**Table of lattice parameter a, band gap and density for crystals of space group P3m1**

The table below gives the lattice parameter a, band gap and density of 12 crystals of space group P3m1, as calculated with PBEsol+D3(BJ) in VASP 6.6.1. The column with the mean atomic mass is given by the formula alone and is not a calculated result.

```
crystal	a (Å)	mean atomic mass (u)	band gap (eV)	density (g/cm³)
SiGe2C3	3.1766	34.90	1.32	5.11
GeC	3.2274	42.32	1.98	5.90
Al2BAs3	3.7663	48.26	0.46	4.15
GaAlAs2	3.9615	61.64	0.84	4.62
AlGa2As3	3.9714	65.20	0.91	4.89
Al2In4As5P	4.1302	76.57	0.46	5.06
Ga3BiP2	3.9800	80.02	0.00	5.82
MgCdHgSe3	4.2521	95.70	0.26	5.90
Al2In4Sb5P	4.3888	96.08	0.00	5.29
GePb3C2	3.8976	119.71	0.00	8.96
MgCdHgTe3	4.5400	120.02	0.38	6.07
SiGe2Pb3	4.4121	132.49	0.00	7.24
```

A tendency can be seen for the lattice parameter a to be larger where the mean atomic mass is higher. This does not hold for GePb3C2 and Al2In4As5P. The mean atomic mass of GePb3C2 is higher (119.71 u against 76.57 u), but its lattice parameter a is smaller, at 3.8976 Å against 4.1302 Å. A mean lattice parameter a of 3.4339 Å is found for the 3 crystals that contain carbon, compared with 4.1558 Å for the rest. The largest lattice parameter a in the table is found for MgCdHgTe3 (4.5400 Å), and the smallest for SiGe2C3 (3.1766 Å).